What follows is a table of effective electron mass and band gap for 7 crystals that contain indium, computed with GPAW at the PBEsol level. The geometries come from an earlier relaxation with PBE and were kept as they were for the present calculations.

```
crystal     structure  electron mass (mₑ)  band gap (eV)
Al3InO6            Cm                0.32            2.4
In2SiGeO7          Cm                0.27            2.0
Be2InN2Cl       P-6m2                0.25            0.8
ScIn3O6           R-3                0.23            1.7
AlGa2InO6       P-3m1                0.23            1.9
GaIn2BiSe6         R3                0.22            0.6
AlGaInP3         Imm2                0.12            1.3
```

As a rule, though not without exceptions, the crystals whose band gap is larger are also those whose effective electron mass is larger. Set against Be2InN2Cl, ScIn3O6 breaks the pattern: with 1.7 eV its band gap is larger than the 0.8 eV of Be2InN2Cl, but with 0.23 mₑ its effective electron mass is smaller than the 0.25 mₑ of Be2InN2Cl. Splitting the table into the 3 crystals that contain gallium and all others gives mean effective electron masses of 0.19 mₑ and 0.27 mₑ, respectively. Among the crystals listed, the largest effective electron mass belongs to Al3InO6 (0.32 mₑ) and the smallest effective electron mass to AlGaInP3 (0.12 mₑ). The band gaps in this data set were calculated with PBEsol, which usually gives values smaller than those measured.